Crystals of space group P1 that contain oxygen: density and volume per atom

Below are r2SCAN results for 12 crystals of space group P1 that contain oxygen. The calculations were run in VASP and give the density and volume per atom of each crystal.

```
crystal      density (g/cm³)  volume per atom (Å³)
MgZn3Cd4O8               5.9                  13.9
ZrHf2SnO8                8.2                  11.7
ScTa2AlO8                7.4                  10.5
Nb2SbAsO8                5.2                  13.5
Ta2SbAsO8                7.1                  13.3
V2SbAsO8                 4.9                  12.0
TiSiSnO6                 3.7                  14.6
KIO3                     4.0                  17.6
SnO2                     3.0                  27.5
Ge2SnS4O2                3.6                  21.9
TeH2O3                   4.4                  11.1
ZrTiSi2N4O2              3.3                  14.4
```

Of all crystals listed, ZrHf2SnO8 has the highest density (8.2 g/cm³). SnO2 has the lowest density (3.0 g/cm³). In this table, the volume per atom mostly falls as the density rises. A few crystals may depart from this.

An example against the trend is MgZn3Cd4O8. Its density of 5.9 g/cm³ exceeds the 4.4 g/cm³ of TeH2O3. Its volume per atom of 13.9 Å³ is nonetheless larger than that of TeH2O3, which is 11.1 Å³. MgZn3Cd4O8 is denser than TeH2O3, although it has the larger volume per atom. The reason is the mean atomic mass. It is 50 u for MgZn3Cd4O8 and 30 u for TeH2O3. Since density is mean atomic mass over volume per atom, the heavier atoms of MgZn3Cd4O8 outweigh its larger volume. The series V2SbAsO8 4.9 g/cm³, Nb2SbAsO8 5.2 g/cm³, Ta2SbAsO8 7.1 g/cm³ differs only in one element, taken from successive rows of one group. Each step down the group raises the density.